The following table contains work function, surface energy and density of states near the Fermi level for 6 films with (110) faces that contain nitrogen. The values were calculated with GPAW at the LDA level.

| crystal | crystal structure | film | work function (eV) | surface energy (J/m²) | DOS within 0.2 eV of the Fermi level (states/eV per atom) |
|---|---|---|---|---|---|
| VN(110) | zinc blende | 7.7 Å | 4.79 | 1.9 | 0.9 |
| HfTi2N2O(110) | I4mm | 6.5 Å | 2.69 | 1.6 | 0.5 |
| ZrTiN2(110) | P4/mmm | 4.4 Å | 2.91 | 1.7 | 0.5 |
| HfTiN2(110) | P4/mmm | 4.3 Å | 3.03 | 1.8 | 0.5 |
| ZrN(110) | rock salt | 6.4 Å | 3.26 | 3.2 | 0.5 |
| TiN(110) | rock salt | 10.3 Å | 3.49 | 3.3 | 0.4 |

Crystals with a higher surface energy tend to have a larger work function as well. Against this trend, the work function of ZrN(110) (3.26 eV) is smaller than that of VN(110) (4.79 eV), even though the surface energy of ZrN(110) (3.2 J/m²) is higher than that of VN(110) (1.9 J/m²). Of all entries, the surface energy is highest for TiN(110) (3.3 J/m²) and lowest for HfTi2N2O(110) (1.6 J/m²).